Table of volume per atom, density, longitudinal speed of sound and shear modulus for crystals that contain tellurium

The following table gives volume per atom, density, longitudinal speed of sound and shear modulus for 9 crystals that contain tellurium, as calculated by LAMMPS at the Stillinger-Weber level.

```
crystal	volume per atom (Å³)	density (g/cm³)	longitudinal speed of sound (km/s)	shear modulus (GPa)
Zn4TeSeS2 (Amm2)	22.9	4.8	5.25	35
Zn5CdTeSe3S2 (Cm)	23.6	5.1	4.97	35
Zn3CdTe3Se (R3m)	28.2	5.7	4.05	25
Cd3HgTeSe2S (Cm)	28.5	6.2	3.75	26
Zn3Cd3Te4Se2 (Pm)	29.0	5.7	3.92	25
Zn2HgTe3 (I-4m2)	30.1	6.6	3.31	18
Cd6Te4SeS (Cm)	31.2	5.7	3.69	23
Zn2Cd2HgTe5 (Cm)	31.6	6.3	3.42	19
ZnCd3Hg4Te8 (Cm)	33.1	7.0	3.09	17
```

For the 6 entries that contain selenium, the mean shear modulus is 28 GPa. It is 18 GPa for all other entries. A higher shear modulus mostly goes with a higher longitudinal speed of sound. One exception: shear modulus is 26 GPa for Cd3HgTeSe2S and 25 GPa for Zn3CdTe3Se, while longitudinal speed of sound is 3.75 km/s for Cd3HgTeSe2S and 4.05 km/s for Zn3CdTe3Se, so the longitudinal speed of sound of Cd3HgTeSe2S is lower despite its higher shear modulus.